Below are elastic constant C44, lattice parameter a and Poisson's ratio of 19 crystals with the cubic perovskite structure that contain oxygen. All values were calculated with MACE-MPA-0 in MACE 0.3.16.

| crystal | C44 (GPa) | a (Å) | Poisson's ratio |
|---|---|---|---|
| CaSiO3 | 229 | 3.60 | 0.20 |
| SrSnO3 | 77 | 4.11 | 0.25 |
| CaTiO3 | 93 | 3.89 | 0.26 |
| SrZrO3 | 71 | 4.20 | 0.26 |
| CaHfO3 | 65 | 4.10 | 0.28 |
| PbTiO3 | 94 | 3.98 | 0.28 |
| HfPbO3 | 74 | 4.16 | 0.28 |
| YGaO3 | 91 | 3.84 | 0.29 |
| PbZrO3 | 59 | 4.21 | 0.30 |
| AlRuO3 | 76 | 3.66 | 0.31 |
| YTiO3 | 63 | 3.90 | 0.33 |
| TiBiO3 | 58 | 3.96 | 0.34 |
| GdTiO3 | 54 | 3.92 | 0.35 |
| TaPbO3 | 48 | 4.09 | 0.35 |
| CdPbO3 | 14 | 4.19 | 0.36 |
| ZrCdO3 | 25 | 4.15 | 0.37 |
| ZrGeO3 | 21 | 4.16 | 0.38 |
| MgTaO3 | 18 | 3.99 | 0.39 |
| ScAgO3 | 13 | 4.01 | 0.40 |

A higher elastic constant C44 generally goes with a lower Poisson's ratio here, though not in every case. One exception: the elastic constant C44 of YGaO3 is higher than that of SrZrO3, 91 GPa against 71 GPa, yet its Poisson's ratio, 0.29, is higher than 0.26.

Poisson's ratio is highest for ScAgO3 (0.40) and lowest for CaSiO3 (0.20). Poisson's ratio averages 0.25 over the 3 crystals that contain calcium and 0.33 over the remaining ones.